### Electron affinity and minimum direct gap across a set of films with (11-20) faces

Using PBE in GPAW 26.7.0, electron affinity and minimum direct gap were calculated for 13 films with (11-20) faces, and the table gives the results. All structures come from an earlier relaxation with PBEsol, a different method.

| crystal | crystal structure | film | electron affinity (eV) | minimum direct gap (eV) |
|---|---|---|---|---|
| Si(11-20) | P6_3/mmc | 7.7 Å, H-capped | 3.234 | 1.99 |
| Ga2AsN(11-20) | R3m | 7.2 Å | 4.247 | 0.63 |
| HgCdTe2(11-20) | P3m1 | 9.2 Å | 3.863 | 1.27 |
| Li2BrCl(11-20) | P3m1 | 8.0 Å | 1.864 | 5.37 |
| Zn2PI(11-20) | R3m | 4.0 Å | 3.182 | 2.86 |
| B2PN(11-20) | R3m | 7.2 Å | 4.647 | 0.80 |
| MgGeSe3(11-20) | R3c | 13.2 Å | 5.319 | 0.50 |
| AlIn2Sb2As(11-20) | P3m1 | 4.4 Å | 3.428 | 1.59 |
| CsBrF6(11-20) | R-3 | 4.0 Å | 4.362 | 3.73 |
| Cd2PI(11-20) | P3m1 | 10.9 Å | 3.931 | 1.00 |
| Ge2Sn(11-20) | P3m1 | 8.5 Å, H-capped | 3.522 | 0.91 |
| KTlBr2(11-20) | P-3m1 | 9.0 Å | 2.256 | 3.17 |
| In2TlP3(11-20) | P3m1 | 6.3 Å | 4.384 | 0.99 |

Looking at the minimum direct gap alone, the range runs from 0.50 eV for MgGeSe3(11-20) to 5.37 eV for Li2BrCl(11-20). The electron affinity and the minimum direct gap tend to move in opposite directions: a crystal whose electron affinity is larger usually has a smaller minimum direct gap.

Against the trend, the minimum direct gap of CsBrF6(11-20) (3.73 eV) is larger than that of AlIn2Sb2As(11-20) (1.59 eV), even though the electron affinity of CsBrF6(11-20) is larger, 4.362 eV against 3.428 eV. In Cd2PI(11-20) versus Ge2Sn(11-20) the tendency breaks down too. Although Cd2PI(11-20) has the larger electron affinity, at 3.931 eV against 3.522 eV, the minimum direct gap of Cd2PI(11-20) (1.00 eV) is larger than that of Ge2Sn(11-20) (0.91 eV).